# Elastic constant C12, volume per atom and elastic constant C11 computed for crystals that contain selenium

What follows is a table of elastic constant C12, volume per atom and elastic constant C11 for 12 crystals that contain selenium, computed with PET-OMat-S in UPET.

```
crystal      structure  C12 (GPa)  volume per atom (Å³)  C11 (GPa)
Cd3Hg3Te5Se       P3m1         28                  35.6         53
Sn3TeSe2         P-3m1         25                  29.4         74
YAuSe2            P3m1         43                  28.0         64
CuSbSe2            R3m         57                  26.6         23
Cu2GePbSe4         I-4         42                  26.0         57
MgSn2Se2S        P-3m1         35                  24.7         85
Zr2InSe3         P-3m1         23                  24.7         80
Li3SbSe3           R-3         14                  23.4         46
CaMnSeS            R3m         46                  21.7         99
Zn5SeS4            R3m         49                  20.9        113
NiSe          P4_2/mmc         29                  18.8        122
NaLiCu2Se2        P4mm         12                  18.0         89
```

The volume per atom is largest for Cd3Hg3Te5Se (35.6 Å³) and smallest for NaLiCu2Se2 (18.0 Å³). As a rough guide, the crystals whose elastic constant C11 is higher are mostly the ones whose volume per atom is smaller. The tendency does not hold for Sn3TeSe2 and Li3SbSe3. Although Sn3TeSe2 has a higher elastic constant C11 (74 GPa against 46 GPa), its volume per atom (29.4 Å³) is larger than that of Li3SbSe3 (23.4 Å³).